# Substitution energy, change in volume per atom, maximum gap near the Fermi level and distance to the site's neighbours for a set of point defects in crystals that contain mercury

For 11 point defects in crystals that contain mercury we tabulate the substitution energy, change in volume per atom, maximum gap near the Fermi level and distance to the site's neighbours. These are computed results, obtained with PBE using the unnamed plane-wave code.

| crystal | crystal structure | defect | substitution energy (eV) | change in volume (%) | max. gap near the Fermi level (eV) | mean distance to neighbours (Å) |
|---|---|---|---|---|---|---|
| HgS | P3_221 | I-doped, cell of 24 atoms | 0.78 | 2.9 | 0.979 | 2.88 |
| CdHg4TeSe4 | Imm2 | Sb-doped, cell of 30 atoms | 1.06 | 2.2 | 0.324 | 2.81 |
| AlInHgSe2S2 | C2 | Ga-doped, cell of 35 atoms | 0.02 | -0.1 | 1.253 | 2.43 |
| ZnCd2HgSe4 | Cm | Al-doped, cell of 32 atoms | -0.81 | -0.5 | 0.247 | 2.47 |
| ZnHg2Te3 | C2 | In-doped, cell of 24 atoms | 0.22 | -0.7 | 0.211 | 2.94 |
| MgHgS2 | P-4m2 | Au-doped, cell of 32 atoms | 1.41 | -0.9 | 0.804 | 2.51 |
| Ga2HgS4 | I-4 | Zn-doped, cell of 35 atoms | -1.24 | -1.8 | 1.659 | 2.38 |
| CaHgGeSe3 | P-6 | Al-doped, cell of 36 atoms | -1.19 | -2.0 | 0.642 | 2.31 |
| CdHg2Te3 | C2 | Mg-doped, cell of 24 atoms | -1.17 | -2.9 | 0.679 | 2.81 |
| HgTe | P3_221 | As-doped, cell of 24 atoms | 0.90 | -3.8 | 0.414 | 2.57 |
| Mg4ZnHgSe2S4 | Cm | N-doped, cell of 24 atoms | 3.63 | -4.7 | 1.536 | 2.02 |

The substitution energy ranges from -1.24 eV for Zn-doped Ga2HgS4 up to 3.63 eV for N-doped Mg4ZnHgSe2S4. In this table there is no clear relation between the distance to the site's neighbours and the substitution energy.